# Results for crystals that contain fluorine: density, band gap, volume per atom and maximum atomic spin moment

Calculations with PBEsol+U in SIESTA gave the density, band gap, volume per atom and maximum atomic spin moment shown below for 9 crystals that contain fluorine.

```json
[
  {"crystal": "ZnCdCu2F8 (I422)", "density (g/cm³)": 5.56, "band gap (eV)": 2.771, "volume per atom (Å³)": 11.37, "max. spin moment of an atom (μB)": 0.8},
  {"crystal": "NiF2 (rutile)", "density (g/cm³)": 4.80, "band gap (eV)": 4.676, "volume per atom (Å³)": 11.14, "max. spin moment of an atom (μB)": 1.8},
  {"crystal": "KNiF3 (cubic perovskite)", "density (g/cm³)": 4.01, "band gap (eV)": 3.349, "volume per atom (Å³)": 12.83, "max. spin moment of an atom (μB)": 1.8},
  {"crystal": "AlNiF5 (Immm)", "density (g/cm³)": 3.74, "band gap (eV)": 4.245, "volume per atom (Å³)": 11.47, "max. spin moment of an atom (μB)": 1.8},
  {"crystal": "CsRbKCrF6 (F-43m)", "density (g/cm³)": 4.03, "band gap (eV)": 3.656, "volume per atom (Å³)": 17.43, "max. spin moment of an atom (μB)": 2.8},
  {"crystal": "Cs2KCrF6 (Fm-3m)", "density (g/cm³)": 4.39, "band gap (eV)": 3.636, "volume per atom (Å³)": 17.80, "max. spin moment of an atom (μB)": 2.8},
  {"crystal": "RbKMnF4 (I4mm)", "density (g/cm³)": 3.56, "band gap (eV)": 2.724, "volume per atom (Å³)": 17.02, "max. spin moment of an atom (μB)": 4.6},
  {"crystal": "CsKMnF4 (I4mm)", "density (g/cm³)": 4.00, "band gap (eV)": 2.992, "volume per atom (Å³)": 17.95, "max. spin moment of an atom (μB)": 4.7},
  {"crystal": "MnF2 (rutile)", "density (g/cm³)": 3.87, "band gap (eV)": 2.592, "volume per atom (Å³)": 13.28, "max. spin moment of an atom (μB)": 4.7}
]
```

Most crystals with a larger maximum atomic spin moment also show a larger volume per atom. Compare MnF2 and Cs2KCrF6. The maximum atomic spin moment is 4.7 μB for MnF2 and 2.8 μB for Cs2KCrF6, and the volume per atom is 13.28 Å³ for MnF2 and 17.80 Å³ for Cs2KCrF6. The crystal with the larger maximum atomic spin moment thus has the smaller volume per atom, against the tendency.